The bulk modulus, Young's modulus and Poisson's ratio given here for 15 crystals of space group Pmmm came from EAM calculations run in LAMMPS 22 Jul 2025. Whether every crystal in this data set can be made was not shown by these calculations. Some are known only on paper.

\begin{tabular}{lrrr}
\hline
crystal & bulk modulus (GPa) & Young's modulus (GPa) & Poisson's ratio \\
\hline
FeCoPd2 & 186 & 160.1 & 0.36 \\
CoAg3 & 122 & 114.8 & 0.34 \\
FeCoPt2 & 224 & 169.1 & 0.37 \\
FeNi5 & 219 & 275.3 & 0.29 \\
FeCoNiPd & 155 & 141.9 & 0.35 \\
CoNiCuPt & 189 & 159.3 & 0.36 \\
Ni3Pd & 151 & 151.7 & 0.33 \\
Co3Pd & 176 & 149.8 & 0.36 \\
CoNiPd2 & 174 & 152.5 & 0.35 \\
Ta3W5 & 261 & 304.6 & 0.31 \\
FePt2Mo & 218 & 161.7 & 0.38 \\
Al8CoNi7 & 162 & 189.2 & 0.31 \\
Fe2CoPd & 155 & 119.1 & 0.37 \\
FeCoNi2 & 162 & 170.7 & 0.32 \\
CoNi4PdPt2 & 201 & 159.4 & 0.37 \\
\hline
\end{tabular}

Of all entries, Ta3W5 had the highest Young's modulus, at 304.6 GPa, and CoAg3 the lowest, at 114.8 GPa. Where the Young's modulus was higher, the bulk modulus was mostly higher too. Al8CoNi7 and CoNi4PdPt2 did not fit this. The Young's modulus of Al8CoNi7 was higher (189.2 GPa against 159.4 GPa), but its bulk modulus, 162 GPa, was lower than the 201 GPa of CoNi4PdPt2. FeCoPt2 and FeCoNi2 had nearly the same Young's modulus (169.1 GPa and 170.7 GPa) but clearly different bulk moduli (224 GPa and 162 GPa). The 11 crystals that contain cobalt averaged 153.3 GPa in Young's modulus, while all other crystals averaged 223.3 GPa.